## Results for crystals of space group Cmcm: bulk modulus and Young's modulus

For 10 crystals of space group Cmcm, the bulk modulus and Young's modulus were calculated in MACE with MACE-MPA-0, and the table collects the results.

| crystal | bulk modulus (GPa) | Young's modulus (GPa) |
|---|---|---|
| In3Sb2P | 41 | 43.93 |
| AgBi2 | 46 | 26.34 |
| MgSeO4 | 62 | 100.99 |
| Cu2AgSn | 87 | 49.82 |
| EuRh2SiAs | 88 | 120.67 |
| Cu3Ag3Pt | 110 | 93.53 |
| CdIrO3 | 142 | 109.37 |
| Pt3Si2 | 208 | 171.90 |
| Mn3B | 225 | 329.78 |
| TaMo2 | 303 | 291.55 |

On the whole, the Young's modulus rose with the bulk modulus, though not in every case. This did not hold for AgBi2 and In3Sb2P. AgBi2 had a higher bulk modulus (46 GPa, against 41 GPa for In3Sb2P), and yet its Young's modulus was lower: 26.34 GPa against 43.93 GPa. The lowest Young's modulus in the table belonged to AgBi2 (26.34 GPa), the highest to Mn3B (329.78 GPa).